For 14 crystals of space group R3m, the table reports the elastic constant C44, formation energy and volume per atom. All entries come from PET-MAD-S 1.6 calculations that we run in UPET 0.3.1.

| crystal | C44 (GPa) | formation energy (eV/atom) | volume per atom (Å³) |
|---|---|---|---|
| HfTi4CN4 | 189.77 | -1.808 | 10.128 |
| Cs3RbLi2In2I12 | 3.50 | -1.406 | 41.173 |
| TiTa3C3 | 112.60 | -0.795 | 12.010 |
| Mg2ZnHgTe4 | 12.36 | -0.730 | 32.825 |
| HfTa2MoC4 | 203.93 | -0.647 | 11.185 |
| CdHgTeS | 13.63 | -0.435 | 30.322 |
| AlGaSbAs | 30.33 | -0.376 | 25.845 |
| GaIn4As5 | 23.48 | -0.375 | 27.319 |
| Ga4P3N | 51.40 | -0.372 | 17.909 |
| AlGa3In4Sb4As4 | 24.16 | -0.321 | 28.708 |
| In7Sb2As4P | 21.34 | -0.314 | 29.760 |
| TaSi8SnC10 | 114.04 | -0.102 | 11.293 |
| Zr2Si3C5 | 24.61 | -0.089 | 12.751 |
| AlIn4Sb3N2 | 22.63 | 0.141 | 25.214 |

HfTa2MoC4 has the highest elastic constant C44 in the table (203.93 GPa), and Cs3RbLi2In2I12 has the lowest elastic constant C44 (3.50 GPa). The volume per atom and the elastic constant C44 run in opposite directions: where the volume per atom is larger, the elastic constant C44 is usually lower.

The trend does not hold for AlGa3In4Sb4As4 and AlIn4Sb3N2. Although the volume per atom of AlGa3In4Sb4As4 is larger (28.708 Å³ against 25.214 Å³), its elastic constant C44 is higher (24.16 GPa against 22.63 GPa). The elastic constant C44 separates HfTa2MoC4 (203.93 GPa) from TaSi8SnC10 (114.04 GPa), even though their volume per atom nearly matches (11.185 Å³ and 11.293 Å³). Averaged over the 5 crystals that contain carbon, the elastic constant C44 is 128.99 GPa. The other crystals give a mean of 22.54 GPa.